Mean nearest-neighbour distance and density of crystals that contain silicon

The table lists the mean nearest-neighbour distance and density of 12 crystals that contain silicon, as calculated with SevenNet-l3i5 in SevenNet 0.13.0. Unlike the other values, the mean atomic mass is obtained from the formula alone.

| crystal | structure | mean nearest-neighbour distance (Å) | mean atomic mass (u) | density (g/cm³) |
|---|---|---|---|---|
| Ta2W2Si7Ge | Imm2 | 2.66 | 83.23 | 9.57 |
| Hf3SiGe2N8 | C2/m | 2.00 | 58.63 | 8.41 |
| CoNi2IrSi4 | Pm | 2.31 | 60.11 | 7.83 |
| Hf2SiSnO8 | Pmmm | 1.98 | 52.65 | 7.53 |
| ZrHf3Si8 | Amm2 | 2.57 | 70.95 | 7.13 |
| NiPdSi2 | Pmn2_1 | 2.35 | 55.32 | 6.72 |
| CoPtRu2Si8 | R3m | 2.37 | 56.74 | 6.44 |
| VSiGe | Fdd2 | 2.53 | 50.55 | 6.09 |
| Cu2SiTe3 | Imm2 | 2.56 | 89.66 | 5.59 |
| Co2Ni3Si10 | I4/mmm | 2.31 | 38.32 | 4.86 |
| Cu2SiO4 | I-42m | 1.74 | 31.31 | 4.39 |
| SiGeO4 | I-4 | 1.66 | 27.45 | 2.84 |

The mean nearest-neighbour distance mostly increases along with the mean atomic mass. This does not hold for Hf3SiGe2N8 and VSiGe. The mean atomic mass of Hf3SiGe2N8 is higher, 58.63 u against 50.55 u, while its mean nearest-neighbour distance is smaller, 2.00 Å against 2.53 Å. The mean nearest-neighbour distance ranges from 1.66 Å for SiGeO4 to 2.66 Å for Ta2W2Si7Ge.